## Computed densities of states near the Fermi level for crystals that contain carbon

Calculated with RPBE in SIESTA, the densities of states near the Fermi level of 10 crystals that contain carbon are summarized in the following table. Prior to these calculations, all structures were relaxed with PBEsol. Unlike the other columns, the mean atomic mass is obtained from the formula rather than from the calculations.

```
crystal    structure  DOS within 0.2 eV of the Fermi level (states/eV per atom)  mean atomic mass (u)
Si2Ge3C         P3m1                                                      0.069                  47.7
SiGeC           Imm2                                                      0.078                  37.6
Ge3C            P3m1                                                      0.094                  57.5
Si2GeC            Cm                                                      0.127                  35.2
Zr3HfC4        Pm-3m                                                      0.141                  62.5
Ta3CN2          Amm2                                                      0.217                  97.1
Ta2NbC3       I4/mmm                                                      0.277                  81.8
VGaC2           P3m1                                                      0.281                  36.2
TiNbSi2C4       P3m1                                                      0.318                  30.6
TaC          WC type                                                      0.807                  96.5
```

TaC shows the highest density of states near the Fermi level in the set, 0.807 states/eV per atom, and Si2Ge3C the lowest, 0.069 states/eV per atom. For these crystals, knowing the density of states near the Fermi level gives little indication of the mean atomic mass. For the 3 entries that contain tantalum, the mean density of states near the Fermi level is 0.434 states/eV per atom, against 0.158 states/eV per atom for the others.